Crystals that contain tantalum: calculated density, formation energy and mean nearest-neighbour distance

This memo covers 12 crystals that contain tantalum. For each one the table gives the density, formation energy and mean nearest-neighbour distance, calculated with PBE in CP2K.

| crystal | structure | density (g/cm³) | formation energy (eV/atom) | mean nearest-neighbour distance (Å) |
|---|---|---|---|---|
| SrCaTa2O6 | Amm2 | 7.8 | -2.815 | 2.135 |
| ScTaGePb3 | C2 | 10.7 | 0.157 | 2.943 |
| ZrTi2TaSi4 | Pm | 6.4 | -0.730 | 2.521 |
| Li5TaSe5 | C2/m | 4.3 | -1.008 | 2.583 |
| ZrTa | P4/mmm | 11.0 | 0.222 | 2.918 |
| TiTaSiGe | Pmn2_1 | 8.4 | -0.309 | 2.599 |
| Zr2TaNbSi4 | Pmmm | 6.9 | -0.402 | 2.669 |
| Ta2Nb2WB5 | R-3m | 10.9 | -0.570 | 2.281 |
| TaMo3C4 | Pm-3m | 10.1 | -0.098 | 2.202 |
| TaNb2P3 | Cm | 8.0 | -1.019 | 2.539 |
| Ta2WMoSi8 | C222 | 8.4 | -0.328 | 2.529 |
| Ta2Nb5C7 | C2/m | 9.7 | -0.643 | 2.225 |

Crystals with a higher density tend to have a higher formation energy as well, though not in every case. An example against the trend: Ta2Nb2WB5 has a higher density than TiTaSiGe, 10.9 g/cm³ compared with 8.4 g/cm³, and still a lower formation energy, -0.570 eV/atom compared with -0.309 eV/atom. I find the highest density for ZrTa, 11.0 g/cm³, and the lowest density for Li5TaSe5, 4.3 g/cm³.